**Maximum gap near the Fermi level and maximum atomic spin moment of point defects in crystals that contain zinc, calculated values**

For 12 point defects in crystals that contain zinc, the maximum gap near the Fermi level and maximum atomic spin moment were computed with WC in SIESTA. The table shows them. The geometries come from a prior relaxation with PBE.

```
crystal    crystal structure                                                                 defect  max. gap near the Fermi level (eV)  max. spin moment of an atom (μB)
LaZnPO                P4/nmm  Zn vacancy, −2.4% biaxial strain in the (001) plane, cell of 31 atoms                               1.001                               0.0
ZnO                rock salt                                           Zn vacancy, cell of 31 atoms                               0.923                               0.1
Mg3ZnO4                 Cmmm                             Mg vacancy (site 1 of 2), cell of 31 atoms                               3.099                               0.2
Mg7ZnO8                 P2/m                             Mg vacancy (site 2 of 5), cell of 31 atoms                               3.537                               0.3
MgZnO2                 P-4m2                                             Ag-doped, cell of 32 atoms                               1.011                               0.3
MgZn2O3                 P3m1  Au-doped, +0.75% biaxial strain in the (0001) plane, cell of 24 atoms                               0.457                               0.4
MgZnSe2                 P3m1                                           Zn vacancy, cell of 35 atoms                               1.581                               0.4
Mg2ZnCdO4               P3m1                                           Zn vacancy, cell of 31 atoms                               0.956                               0.4
ZnGa2O4               spinel                                           Zn vacancy, cell of 27 atoms                               2.014                               0.4
Mg2ZnO3                 Immm                                                               6.67% As                               0.978                               0.5
MgZnSn2O6                 R3                             Sn vacancy (site 2 of 2), cell of 39 atoms                               1.447                               0.6
MgZnAl4O8              F-43m                                       H interstitial, cell of 29 atoms                               1.161                               0.6
```

The maximum gap near the Fermi level is largest for the Mg vacancy in Mg7ZnO8 (3.537 eV) and smallest for Au-doped MgZn2O3 (0.457 eV). For this set, the maximum atomic spin moment and the maximum gap near the Fermi level appear unrelated.